Band gap, density and formation energy for a set of crystals that contain oxygen

This table contains band gap, density and formation energy of 7 crystals that contain oxygen. The values come from PBE calculations run in VASP 6.6.1. Volumes from PBE usually come out slightly larger than measured ones, which makes the densities slightly too low.

\begin{tabular}{lrrrr}
\hline
crystal & structure & band gap (eV) & density (g/cm³) & formation energy (eV/atom) \\
\hline
ZrO2 & Pca2\_1 & 3.84 & 5.87 & -3.435 \\
SrTaO3 & cubic perovskite & 0.00 & 7.82 & -2.869 \\
ReWMoO9 & P3m1 & 0.00 & 6.09 & -1.878 \\
Zn5CdO6 & P3m1 & 0.22 & 5.65 & -1.341 \\
Zn3Cd2O5 & R3m & 0.00 & 5.89 & -1.215 \\
FeNiO2 & P2/m & 0.00 & 6.32 & -0.755 \\
Te3SeO12 & P-1 & 0.86 & 5.70 & -0.615 \\
\hline
\end{tabular}

The data show a tendency for band gap to decrease as density increases: entries with a higher density mostly have a smaller band gap. The tendency does not hold for ZrO2 compared with Zn5CdO6. With density values of 5.87 g/cm³ and 5.65 g/cm³, their band gaps are 3.84 eV and 0.22 eV, so the band gap of ZrO2 is larger.

The density of ZrO2 (5.87 g/cm³) is close to that of Zn3Cd2O5 (5.89 g/cm³), while their band gaps are 3.84 eV and 0.00 eV. SrTaO3 has the highest density, at 7.82 g/cm³. Zn5CdO6 has the lowest, at 5.65 g/cm³.